### Computed volume per atom and lattice parameter b for a set of crystals of space group Pm that contain sulfur

The table below lists the volume per atom and lattice parameter b of 7 crystals of space group Pm that contain sulfur, as calculated with PBE+D3(BJ) in VASP 6.6.1. No calculation is involved in the mean atomic mass, which is determined by the formula.

```json
[
  {"crystal": "W4Se3S5", "volume per atom (Å³)": 18.381, "b (Å)": 3.201, "mean atomic mass (u)": 94},
  {"crystal": "NbWSeS3", "volume per atom (Å³)": 18.669, "b (Å)": 3.261, "mean atomic mass (u)": 75},
  {"crystal": "GaAgSeS", "volume per atom (Å³)": 19.056, "b (Å)": 3.787, "mean atomic mass (u)": 72},
  {"crystal": "Pt4TeSe4S3", "volume per atom (Å³)": 19.342, "b (Å)": 3.736, "mean atomic mass (u)": 110},
  {"crystal": "WMo3Te2Se3S3", "volume per atom (Å³)": 19.954, "b (Å)": 3.283, "mean atomic mass (u)": 88},
  {"crystal": "Mo4Te6SeS", "volume per atom (Å³)": 22.602, "b (Å)": 3.422, "mean atomic mass (u)": 105},
  {"crystal": "Al4Te2SeS", "volume per atom (Å³)": 26.720, "b (Å)": 3.866, "mean atomic mass (u)": 59}
]
```

The volumes per atom roughly follow the lattice parameters b, with the larger volumes per atom found mostly among the crystals of larger lattice parameter b. This does not hold for GaAgSeS compared with WMo3Te2Se3S3. With a larger lattice parameter b, 3.787 Å versus 3.283 Å, GaAgSeS nonetheless has a smaller volume per atom, 19.056 Å³ versus 19.954 Å³. The smallest lattice parameter b was calculated for W4Se3S5, 3.201 Å, whereas Al4Te2SeS reaches the largest lattice parameter b in the set, 3.866 Å. For the subset of 3 crystals that contain tungsten, the average lattice parameter b amounts to 3.248 Å, whereas the other crystals average 3.703 Å.